Results for crystals of space group P-6m2, formation energy and maximum zone-centre phonon frequency without LO shift

What follows is a table of formation energy and maximum zone-centre phonon frequency without LO shift for 13 crystals of space group P-6m2, computed with r2SCAN+rVV10 in VASP 6.6.1.

| crystal | formation energy (eV/atom) | max. phonon at Γ, no LO shift (cm⁻¹) |
|---|---|---|
| B2PN | 0.0674 | 1366 |
| BP | -0.0800 | 988 |
| PtMoTe4 | -0.1655 | 273 |
| WMoTe4 | -0.1880 | 291 |
| TiMoTe4 | -0.4963 | 296 |
| MoSnS4 | -0.5656 | 433 |
| WMoSe4 | -0.6770 | 354 |
| In2SeS | -0.6884 | 281 |
| NbW3Se8 | -0.6908 | 322 |
| ScPbPBr2 | -0.8444 | 394 |
| Al2SeS | -0.9289 | 485 |
| WMoS4 | -1.0180 | 471 |
| BN | -1.4520 | 1367 |

For BN the formation energy is -1.4520 eV/atom, the lowest in the set, whereas B2PN reaches 0.0674 eV/atom, the highest. Comparing formation energy with maximum zone-centre phonon frequency without LO shift across the table, I don't see a clear pattern. The formation energy goes up steadily along WMoS4 -1.0180 eV/atom, WMoSe4 -0.6770 eV/atom, WMoTe4 -0.1880 eV/atom, as one element moves down its group.